Below, 9 films that contain oxygen with their band gap, electron affinity and ionisation energy, each value calculated at the r2SCAN level in VASP.

| crystal | crystal structure | film | band gap (eV) | electron affinity (eV) | ionisation energy (eV) |
|---|---|---|---|---|---|
| ScTaO4(010) | P-1 | 10.2 Å | 2.9 | 0.8 | 3.79 |
| NaHO(010) | P2_1/m | 11.8 Å | 3.2 | 1.1 | 4.31 |
| MgO(110) | rock salt | 6.0 Å | 2.6 | 2.3 | 4.91 |
| ZrO2(110) | I4_1/amd | 4.2 Å | 3.2 | 2.3 | 5.51 |
| LaTaO4(010) | P2/c | 17.0 Å | 4.4 | 2.6 | 7.04 |
| LiSbO3(11-20) | R-3 | 5.2 Å | 2.5 | 4.8 | 7.27 |
| Al2O3(100) | C2/m | 5.7 Å | 5.2 | 2.1 | 7.31 |
| YPO4(110) | I4_1/amd | 9.7 Å | 5.4 | 2.2 | 7.69 |
| LuPO4(110) | I4_1/amd | 9.6 Å | 5.3 | 2.5 | 7.83 |

Ionisation energy ranges from 3.79 eV for ScTaO4(010) to 7.83 eV for LuPO4(110). Crystals with a higher ionisation energy tend to have a larger band gap as well, though not without exceptions. Compare LiSbO3(11-20) with NaHO(010): ionisation energy 7.27 eV against 4.31 eV, so LiSbO3(11-20) has the higher ionisation energy. Its band gap, 2.5 eV, is still smaller than the 3.2 eV of NaHO(010). The ionisation energy of LiSbO3(11-20) (7.27 eV) is close to that of Al2O3(100) (7.31 eV). Their band gap values, 2.5 eV and 5.2 eV, are not.